Calculated minimum direct gaps of crystals of space group P-6m2 that contain sulfur

The following table holds calculated values of the minimum direct gaps for 12 crystals of space group P-6m2 that contain sulfur. The calculations were done with r2SCAN+rVV10 in VASP. Structural relaxation had been carried out beforehand with PBE+D3(BJ). No calculation was needed for the mean atomic mass, since it follows from the formula.

| crystal | minimum direct gap (eV) | mean atomic mass (u) |
|---|---|---|
| In4Se3S | 0.7 | 91.03 |
| W2SeS3 | 1.3 | 90.47 |
| In2SeS | 0.9 | 85.17 |
| GaTlS2 | 0.6 | 84.56 |
| W3MoS8 | 1.6 | 75.33 |
| InS | 1.2 | 73.44 |
| Ga4Se3S | 1.2 | 68.48 |
| WMoS4 | 1.7 | 68.01 |
| GaInS2 | 1.4 | 62.17 |
| WMo3S8 | 1.7 | 60.68 |
| Al4Se3S | 2.7 | 47.11 |
| Al2SeS | 2.7 | 41.25 |

Where the mean atomic mass is higher, the minimum direct gap is mostly smaller. Against this tendency, W2SeS3 has a higher mean atomic mass than GaTlS2 (90.47 u against 84.56 u) and still a larger minimum direct gap (1.3 eV against 0.6 eV). The tendency is also broken by W3MoS8 and Ga4Se3S. Although a higher mean atomic mass is found for W3MoS8 (75.33 u, compared with 68.48 u for Ga4Se3S), its minimum direct gap, 1.6 eV, is larger than the 1.2 eV of Ga4Se3S. For the 4 crystals that contain indium, the mean minimum direct gap is 1.1 eV. For the remaining ones, it is 1.7 eV. When one element is exchanged for heavier members of the same group, as in Al4Se3S 2.7 eV, Ga4Se3S 1.2 eV, In4Se3S 0.7 eV, the minimum direct gap falls at each step.